# Computed minimum optical phonon frequency and maximum zone-centre phonon frequency without LO shift for crystals that contain mercury

This table gives calculated values, not measured ones: the minimum optical phonon frequency and maximum zone-centre phonon frequency without LO shift of 10 crystals that contain mercury, obtained with PET-OMat-S in UPET 0.3.1.

| crystal | min. optical phonon at Γ (cm⁻¹) | max. phonon at Γ, no LO shift (cm⁻¹) |
|---|---|---|
| Ca2Hg2TeC (P-6) | −107.43 | 272.86 |
| HgPbSe2 (I4/mcm) | −48.91 | 172.12 |
| HgPbTeS (P3m1) | 10.93 | 165.73 |
| Zn5Hg3Te8 (P3m1) | 15.08 | 179.05 |
| Zn2NiHg (P4/mmm) | 18.66 | 205.91 |
| Cd5HgTe5S (Cm) | 21.85 | 227.37 |
| Be3Hg2Se3S2 (R3m) | 23.11 | 583.85 |
| Mg3Hg2Se3S2 (R3m) | 23.51 | 343.75 |
| Cd4HgS5 (R3m) | 24.12 | 280.49 |
| Na2HgO2 (I4/mmm) | 113.93 | 611.53 |

In general, the maximum zone-centre phonon frequency without LO shift rises with the minimum optical phonon frequency, although not in every case. The tendency does not hold between Zn5Hg3Te8 and Ca2Hg2TeC: the minimum optical phonon frequency is 15.08 cm⁻¹ for Zn5Hg3Te8 and −107.43 cm⁻¹ for Ca2Hg2TeC, but the maximum zone-centre phonon frequency without LO shift is 179.05 cm⁻¹ for Zn5Hg3Te8 and 272.86 cm⁻¹ for Ca2Hg2TeC, so Zn5Hg3Te8 has the lower maximum zone-centre phonon frequency without LO shift. The minimum optical phonon frequency ranges from −107.43 cm⁻¹ for Ca2Hg2TeC to 113.93 cm⁻¹ for Na2HgO2. We report imaginary phonon frequencies as negative numbers in the table. A structure with one or more of them is not stable in this form. Calculations of this kind do not show whether all of these crystals can be made, and some of them exist only on paper.